Using UPET 0.3.1 at the PET-OMAD-S level, we have calculated the mean nearest-neighbour distance, density and formation energy of 12 crystals of three elements. The results are collected in the table below. The mean atomic mass is not a calculated quantity but follows directly from the chemical formula.

| crystal | mean atomic mass (u) | mean nearest-neighbour distance (Å) | density (g/cm³) | formation energy (eV/atom) |
|---|---|---|---|---|
| MgIn2S4 (spinel) | 54.6 | 2.5081 | 4.1 | -0.853 |
| LiLu2Pt (Heusler) | 138.0 | 2.9490 | 11.6 | -0.766 |
| InCuAu2 (P-6m2) | 143.1 | 2.7253 | 13.9 | 0.036 |
| W3Si5Ge (Fmm2) | 85.0 | 2.5923 | 10.3 | -0.362 |
| MgCdS2 (I-42d) | 50.2 | 2.4633 | 3.5 | -1.027 |
| LiAlC (P6_3/mmc) | 15.3 | 2.1823 | 2.2 | 0.084 |
| Al2InSb3 (P3m1) | 89.0 | 2.6875 | 4.8 | -0.092 |
| In2PbP2 (Cmcm) | 99.8 | 2.5919 | 6.9 | 0.019 |
| HfMoC (P3m1) | 95.5 | 2.1679 | 11.5 | -0.489 |
| GaIn3N4 (P-43m) | 58.8 | 2.0423 | 6.8 | -0.130 |
| KCd4As3 (R-3m) | 89.2 | 2.7597 | 5.8 | -0.212 |
| HfTa3Si4 (Pm) | 104.2 | 2.5239 | 11.2 | -0.618 |

The data provide no clear evidence of a correlation between the formation energy and the mean atomic mass.